# Computed change in volume per atom, substitution energy and distance to the site's neighbours of bromine-doped crystals

The table lists the change in volume per atom, substitution energy and distance to the site's neighbours of 9 bromine-doped crystals, which we calculate with SevenNet-0 in SevenNet.

```
crystal       crystal structure                      defect  change in volume (%)  substitution energy (eV)  mean distance to neighbours (Å)
Th2SeN2                  I4/mmm  Br-doped, cell of 25 atoms                   0.8                      -0.8                           3.7856
PdTe2                 CdI2 type  Br-doped, cell of 27 atoms                   0.6                      -0.1                           3.0326
CdAg2SnSe2S2               Fmm2  Br-doped, cell of 32 atoms                   2.3                      -0.5                           3.0168
MgZn4Te5                    R3m  Br-doped, cell of 30 atoms                   0.2                      -0.4                           2.8681
BeCdTeSe                   P3m1  Br-doped, cell of 36 atoms                   0.7                      -0.3                           2.8260
Y2TaNbO8                     C2  Br-doped, cell of 24 atoms                   7.7                       4.7                           2.6467
Zn5Se2S3                    R3m  Br-doped, cell of 30 atoms                   1.9                       0.3                           2.6461
SrLaAlO4                   I4mm  Br-doped, cell of 35 atoms                   4.8                       4.0                           2.6360
Cr4AlCuS8                 F-43m  Br-doped, cell of 28 atoms                   1.9                       0.4                           2.5877
```

Of all entries, Br-doped Th2SeN2 has the largest distance to the site's neighbours, at 3.7856 Å, and Br-doped Cr4AlCuS8 has the smallest, at 2.5877 Å. Where the substitution energy is higher, the distance to the site's neighbours is usually smaller. An exception is Br-doped PdTe2, whose substitution energy of -0.1 eV is higher than that of Br-doped MgZn4Te5 (-0.4 eV), while its distance to the site's neighbours, 3.0326 Å, is larger than that of Br-doped MgZn4Te5, 2.8681 Å.